# Crystals that contain aluminium: density of states near the Fermi level and degree of spin polarisation near the Fermi level

The table lists the density of states near the Fermi level and degree of spin polarisation near the Fermi level of 10 crystals that contain aluminium. All values were calculated with PW91 in FLEUR. All structures were first relaxed with PBEsol. The calculations here used those structures.

| crystal | structure | DOS within 0.2 eV of the Fermi level (states/eV per atom) | degree of spin polarisation (%) |
|---|---|---|---|
| Al4CoCu2Ir | P4mm | 0.29 | 0.51 |
| Al2Fe3Mo3 | R-3m | 0.69 | 7.74 |
| GdAl3Ni | I4mm | 0.50 | 11.65 |
| Al5CoCu3 | P2/m | 0.44 | 12.46 |
| MnAlGe | P4/nmm | 0.50 | 49.23 |
| La2AlRuO6 | Fm-3m | 0.37 | 54.16 |
| MnAl2FeSn2 | P-4m2 | 0.68 | 57.59 |
| Al2Co3Pt3 | Fmmm | 1.07 | 70.84 |
| Al2Co3Au3 | Fmmm | 0.82 | 71.10 |
| Nd2AlGaO6 | R-3 | 3.07 | 100.00 |

In most cases, a higher density of states near the Fermi level comes with a higher degree of spin polarisation near the Fermi level. Al2Fe3Mo3 and La2AlRuO6 go against this trend. Al2Fe3Mo3 has the higher density of states near the Fermi level of the two, 0.69 states/eV per atom against 0.37 states/eV per atom. Yet its degree of spin polarisation near the Fermi level is lower: 7.74 % against 54.16 %.

Not all of these crystals may be possible to make. The calculations do not settle this, and some exist only on paper.